Band gap and formation energy of crystals that contain sulfur, as calculated

For 6 crystals that contain sulfur we calculated the band gap and formation energy with BEEF-vdW in VASP 6.6.1, and the table collects the results.

| crystal | band gap (eV) | formation energy (eV/atom) |
|---|---|---|
| Mg2Sc2Te2S3 (P-3m1) | 1.8 | −1.263 |
| Cu2HgSiTeSeS2 (Cm) | 0.2 | −0.262 |
| ScCuS2 (I-42d) | 1.2 | −1.235 |
| Y2Si2S7 (C2/m) | 1.5 | −1.241 |
| BS (NiAs type) | 0.0 | 0.951 |
| VGeS4 (I4_1md) | 0.0 | −0.411 |

Roughly speaking, the crystals with the larger band gap are the ones with the lower formation energy, though there are exceptions. Cu2HgSiTeSeS2 and VGeS4 go against the trend. Cu2HgSiTeSeS2 has the larger band gap of the two (0.2 eV versus 0.0 eV), but its formation energy of −0.262 eV/atom is higher than the −0.411 eV/atom we get for VGeS4.